Calculated ionisation energy, minimum direct gap, electron affinity and mean nearest-neighbour distance of films with (100) faces

This table holds 14 films with (100) faces. Each row gives the ionisation energy, minimum direct gap, electron affinity and mean nearest-neighbour distance, calculated with PBE in VASP 6.6.1.

```
crystal	crystal structure	film	ionisation energy (eV)	minimum direct gap (eV)	electron affinity (eV)	mean nearest-neighbour distance (Å)
ZrO2(100)	P4_2/nmc	9.1 Å	5.07	3.04	2.20	2.07
AlGaO3(100)	–	12 Å, Al at the surface	6.81	2.96	3.86	1.86
SnPbTeS(100)	Pmmn	4.4 Å	4.10	0.80	3.45	2.75
YSc2Al2N5(100)	C2/m	18.4 Å	5.22	0.68	4.65	2.06
In4SeS5(100)	C2	9.7 Å	5.99	0.87	5.17	2.56
AgInTe2(100)	P-42_1m	14.7 Å	5.11	0.84	4.27	2.73
Na2La2Sb2O(100)	Imm2	4.7 Å	3.24	1.06	2.18	2.66
Mg3ZnO4(100)	–	8 Å, Mg at the surface	4.83	2.71	2.52	2.11
Zn2CdS3(100)	Cmc2_1	5.9 Å	6.40	2.58	3.82	2.33
Ga5Sb2As3(100)	C2	9.4 Å	4.52	0.86	3.67	2.56
Tl2Ag2AsCl(100)	Pmn2_1	9.2 Å	4.26	0.66	3.71	2.68
Al2GaAs3(100)	I-4m2	4.0 Å	5.50	1.78	3.71	2.42
Sr2MgWO6(100)	I4/m	5.6 Å	4.85	2.74	2.13	1.97
MgZnTe2(100)	Pmn2_1	8.9 Å	5.61	2.29	3.32	2.67
```

AlGaO3(100) shows the smallest mean nearest-neighbour distance, 1.86 Å. SnPbTeS(100) shows the largest, 2.75 Å. The minimum direct gap and the mean nearest-neighbour distance tend to move in opposite directions. A larger minimum direct gap usually goes with a smaller mean nearest-neighbour distance. An exception is MgZnTe2(100) against YSc2Al2N5(100): MgZnTe2(100) has the larger minimum direct gap of the two (2.29 eV against 0.68 eV), yet its mean nearest-neighbour distance of 2.67 Å is larger than that of YSc2Al2N5(100) (2.06 Å).